For 9 crystals of space group C2/m that contain oxygen, the table gives net spin moments per atom. Everything in it was computed with SCAN in VASP 6.6.1. The structures themselves come from an earlier relaxation with r2SCAN, not with the method used here. The values for mean atomic mass follow from the formula alone and weren't calculated.

| crystal | net moment per atom (μB) | mean atomic mass (u) |
|---|---|---|
| Ti3WO8 | 0.17 | 38.0 |
| FeRuBi2O6 | 0.60 | 67.1 |
| HfTi2TaO8 | 0.08 | 48.6 |
| HfTi2MoO8 | 0.17 | 41.5 |
| Al2FeRuO6 | 0.64 | 30.7 |
| V3WO8 | 0.42 | 38.7 |
| HfTi2VO8 | 0.08 | 37.8 |
| NaNiO2 | 0.25 | 28.4 |
| Sc2FeRuO6 | 0.58 | 34.3 |

There's no clear trend linking the net spin moment per atom to the mean atomic mass among these crystals.